# Crystals of space group I-4 compared by effective electron mass, minimum direct gap, maximum zone-centre phonon frequency without LO shift and density

This table holds effective electron mass, minimum direct gap, maximum zone-centre phonon frequency without LO shift and density for 8 crystals of space group I-4. The values come from r2SCAN calculations run in the unnamed plane-wave code.

```
crystal     electron mass (mₑ)  minimum direct gap (eV)  max. phonon at Γ, no LO shift (cm⁻¹)  density (g/cm³)
Zn2SiGeP4                0.507                    1.659                                   472             3.80
MgCdSi2P4                0.392                    1.726                                   479             3.12
Ca2SiGeN4                0.360                    4.314                                   855             3.92
LiAl2AgS4                0.300                    3.538                                   441             3.00
Ga2CdO4                  0.283                    2.355                                   744             5.24
MgAlGaSe4                0.238                    2.933                                   364             4.04
ZnAl2Se4                 0.215                    2.873                                   378             4.27
MgBeGe2As4               0.211                    1.130                                   475             4.48
```

In most pairs, the crystal with the higher density has the smaller effective electron mass. The tendency does not hold for Zn2SiGeP4 and LiAl2AgS4. The density of Zn2SiGeP4 is higher, at 3.80 g/cm³ against 3.00 g/cm³, but its effective electron mass is larger: 0.507 mₑ against 0.300 mₑ. Another case that does not fit is Ga2CdO4 compared with ZnAl2Se4. With 5.24 g/cm³, Ga2CdO4 has a higher density than ZnAl2Se4 with 4.27 g/cm³, and still the effective electron mass of Ga2CdO4 (0.283 mₑ) is larger than that of ZnAl2Se4 (0.215 mₑ). The highest density in the table belongs to Ga2CdO4, at 5.24 g/cm³. At the other end is LiAl2AgS4, with 3.00 g/cm³. Calculations of this kind do not show whether all of these crystals can be made, and some of them exist only on paper.